A survey of defect formation energy, maximum shift of a host atom, maximum gap near the Fermi level and outward shift of the neighbours in point defects in crystals that contain niobium

The table summarizes PBEsol results from the unnamed code for the defect formation energy, maximum shift of a host atom, maximum gap near the Fermi level and outward shift of the neighbours of 11 point defects in crystals that contain niobium.

| crystal | crystal structure | defect | defect formation energy (eV) | max. shift of a host atom (Å) | max. gap near the Fermi level (eV) | mean outward shift of neighbours (Å) |
|---|---|---|---|---|---|---|
| LaYNb2O8 | C2 | Nb vacancy (site 2 of 2), cell of 23 atoms | 12.666 | 1.861 | 2.595 | −0.5 |
| NbIr2BiS8 | – | Ir vacancy (site 2 of 2), sheet, cell of 35 atoms | 3.904 | 0.617 | 0.253 | 0.1 |
| KNbO3 | P4mm | K vacancy, cell of 29 atoms | 4.551 | 0.043 | 1.662 | 0.0 |
| NaLiNb2O6 | R3 | O vacancy (3-fold site), cell of 39 atoms | 5.916 | 0.199 | 2.831 | 0.1 |
| Y2TaNbO8 | C2 | Nb vacancy, cell of 47 atoms | 17.066 | 0.381 | 2.863 | 0.2 |
| Ba2LaNbO6 | C2/m | La vacancy, cell of 39 atoms | 11.876 | 0.418 | 2.689 | 0.0 |
| TaNbO5 | Pm | O vacancy (next to 1 Nb and 2 Ta), cell of 27 atoms | 5.814 | 0.167 | 1.773 | 0.0 |
| K2NbSbO6 | Pmm2 | K vacancy, cell of 39 atoms | 4.528 | 0.073 | 0.753 | 0.0 |
| Nb2O5 | – | Nb vacancy (5-fold site), sheet, cell of 27 atoms | 4.627 | 2.228 | 1.658 | 0.5 |
| NbVO5 | Cm | Nb-on-V antisite, cell of 28 atoms | −1.230 | 0.168 | 1.681 | 0.1 |
| KLi4NbO5 | P-1 | O vacancy (site 4 of 5), cell of 43 atoms | 6.187 | 0.320 | 2.121 | 0.0 |

Of all entries, the Nb vacancy in Y2TaNbO8 shows the largest maximum gap near the Fermi level, 2.863 eV, and the Ir vacancy in NbIr2BiS8 the smallest, 0.253 eV. Broadly, crystals with a higher defect formation energy also tend to have a larger maximum gap near the Fermi level. Still, there are departures from the trend, such as the Nb vacancy in LaYNb2O8 and the O vacancy in NaLiNb2O6. Here the Nb vacancy in LaYNb2O8 has the higher defect formation energy, at 12.666 eV against 5.916 eV, while its maximum gap near the Fermi level is smaller, at 2.595 eV against 2.831 eV. A similar case is the K vacancy in K2NbSbO6 compared with the Nb-on-V antisite in NbVO5. Although the defect formation energy of the K vacancy in K2NbSbO6 is higher (4.528 eV versus −1.230 eV), its maximum gap near the Fermi level is smaller, at 0.753 eV compared with 1.681 eV. With a defect formation energy of 5.916 eV for the O vacancy in NaLiNb2O6 and 5.814 eV for the O vacancy in TaNbO5, the two are almost alike in this respect, but their maximum gap near the Fermi level is quite different: 2.831 eV against 1.773 eV. Defect energies are given for neutral defects, with atoms exchanged with the pure elements.